The table below collects the Fermi velocity and density of states near the Fermi level of 14 crystals that contain zinc, all of them calculated with LAK in VASP 6.6.1. The geometries on which these values rest were obtained earlier by relaxation with PBEsol.

| crystal | structure | mean Fermi velocity (×10⁵ m/s) | DOS within 0.2 eV of the Fermi level (states/eV per atom) |
|---|---|---|---|
| ZnFeTe2 | P-3m1 | 4.7 | 0.220 |
| TiZn2Pd | Heusler | 3.2 | 0.460 |
| ZnPbBi2 | P4/mmm | 10.2 | 0.467 |
| ZnNiPt2 | P4/mmm | 5.2 | 0.501 |
| ZnCd2Pt | P4/mmm | 10.5 | 0.312 |
| ZnCdTe2 | P4/mmm | 4.9 | 0.385 |
| ZnRuAs2 | R3m | 4.0 | 0.656 |
| YZnPb | half-Heusler | 5.9 | 0.555 |
| ZnSnS2 | Pmm2 | 7.4 | 0.173 |
| Zn2Au | I4/mmm | 12.5 | 0.244 |
| ZnCuO2 | P-4m2 | 2.4 | 0.362 |
| ZnSiSb2 | R3m | 4.6 | 0.156 |
| MgZnAgPb | F-43m | 11.0 | 0.436 |
| Zn2TeSe | P-6m2 | 5.2 | 0.174 |

As far as this set of crystals is concerned, the Fermi velocity gives no clear indication of the density of states near the Fermi level. Among these crystals the density of states near the Fermi level is highest for ZnRuAs2, at 0.656 states/eV per atom, and lowest for ZnSiSb2, at 0.156 states/eV per atom.